# Table of density of states near the Fermi level and work function for films that contain copper

Listed below are 10 films that contain copper with their density of states near the Fermi level and work function. These are calculated values, obtained with PBE+D3(BJ) in CP2K 2026.2. The calculations used crystal structures that had previously been relaxed with PBE.

\begin{tabular}{lrrrr}
\hline
crystal & crystal structure & film & DOS within 0.2 eV of the Fermi level (states/eV per atom) & work function (eV) \\
\hline
MgAl2Cu(001) & Cmcm & 3.6 Å & 0.83 & 4.133 \\
BaCu(10-10) & P6\_3/mmc & 7.7 Å & 0.78 & 2.636 \\
CuO(101) & – & 8 Å, O at the surface & 0.69 & 5.529 \\
LaAl3Cu(100) & I4mm & 8.6 Å & 0.60 & 3.898 \\
LuInCu2(110) & Heusler & 4.6 Å & 0.58 & 3.629 \\
Cu3AuSn4(10-10) & P-3m1 & 7.4 Å & 0.55 & 4.213 \\
In4CuAg(100) & I422 & 10.3 Å & 0.49 & 3.837 \\
CuSe2(110) & Pnnm & 7.9 Å & 0.49 & 5.081 \\
CuAuSn4Bi4(100) & C2 & 13.2 Å & 0.45 & 4.097 \\
Cu2GeSe3(100) & Imm2 & 6.1 Å & 0.39 & 5.065 \\
\hline
\end{tabular}

The largest work function belongs to CuO(101) (5.529 eV), and the smallest work function to BaCu(10-10) (2.636 eV). Across these crystals, the density of states near the Fermi level and the work function vary without any clear relation to each other.